### Computed volume per atom, minimum optical phonon frequency and maximum zone-centre phonon frequency without LO shift across crystals that contain antimony

Calculated values of volume per atom, minimum optical phonon frequency and maximum zone-centre phonon frequency without LO shift are given for 17 crystals that contain antimony. The calculations used MACE-MPA-0 in MACE.

| crystal | volume per atom (Å³) | min. optical phonon at Γ (cm⁻¹) | max. phonon at Γ, no LO shift (cm⁻¹) |
|---|---|---|---|
| AuSbTe2 (R3m) | 29.01 | 44 | 137 |
| BaCd2SbP (P3m1) | 29.72 | 58 | 198 |
| GaIn4Sb4As (Cm) | 33.42 | 41 | 216 |
| Ga6Sb5As (Cm) | 28.79 | 46 | 221 |
| GaSbAs2 (R3m) | 28.73 | 16 | 222 |
| LiSbS2 (P3m1) | 26.60 | 98 | 326 |
| Au4SiPbSb4 (Amm2) | 26.53 | 12 | 358 |
| GaSbN2 (R3m) | 17.35 | 60 | 475 |
| B4Sb3P (P-43m) | 16.68 | 105 | 480 |
| B6Sb5As (Cm) | 17.80 | 88 | 487 |
| MnSnSbN (P3m1) | 21.12 | 51 | 496 |
| Li4NbSbO6 (C2) | 10.82 | −106 | 595 |
| Ba2AlSbO6 (Fm-3m) | 13.16 | 134 | 662 |
| K3SbO4 (P-43n) | 21.74 | −39 | 706 |
| AgSbSO (P3m1) | 19.69 | −133 | 730 |
| PbSb2As2O9 (I4/mmm) | 15.08 | −267 | 783 |
| NbIn2SbO8 (Cm) | 14.78 | −58 | 875 |

Of all the entries, NbIn2SbO8 has the highest maximum zone-centre phonon frequency without LO shift, at 875 cm⁻¹. The lowest maximum zone-centre phonon frequency without LO shift, 137 cm⁻¹, is found for AuSbTe2. Where the volume per atom is larger, the maximum zone-centre phonon frequency without LO shift is mostly lower.

K3SbO4 and B4Sb3P run against this: K3SbO4 has the larger volume per atom (21.74 Å³ against 16.68 Å³), yet its maximum zone-centre phonon frequency without LO shift is higher, 706 cm⁻¹ against 480 cm⁻¹. The 6 crystals that contain oxygen have a mean maximum zone-centre phonon frequency without LO shift of 725 cm⁻¹, against 329 cm⁻¹ for the others.

Negative entries in the phonon table denote imaginary frequencies, which indicate that the structure is not stable in this form.